The table lists the shortest interatomic distance and band gap of 9 crystals that contain bromine, calculated with r2SCAN in the unnamed plane-wave code.

| crystal | shortest distance (Å) | band gap (eV) |
|---|---|---|
| FeBr3 (ReO3 type) | 2.547 | 0.00 |
| CsGeBr3 (cubic perovskite) | 2.772 | 0.71 |
| HgBr2 (rutile) | 2.735 | 1.23 |
| AgBr (rock salt) | 2.892 | 1.29 |
| TlCdBr3 (cubic perovskite) | 2.731 | 1.52 |
| MnTlBr3 (cubic perovskite) | 2.655 | 1.62 |
| BiSeBr (Pnma) | 2.734 | 1.97 |
| BeBr2 (P4_2/mnm) | 2.291 | 4.68 |
| CsBr (CsCl type) | 3.744 | 5.19 |

In this table, the shortest interatomic distance and the band gap show no clear relation. Across the table, the shortest interatomic distance spans from 2.291 Å for BeBr2 up to 3.744 Å for CsBr.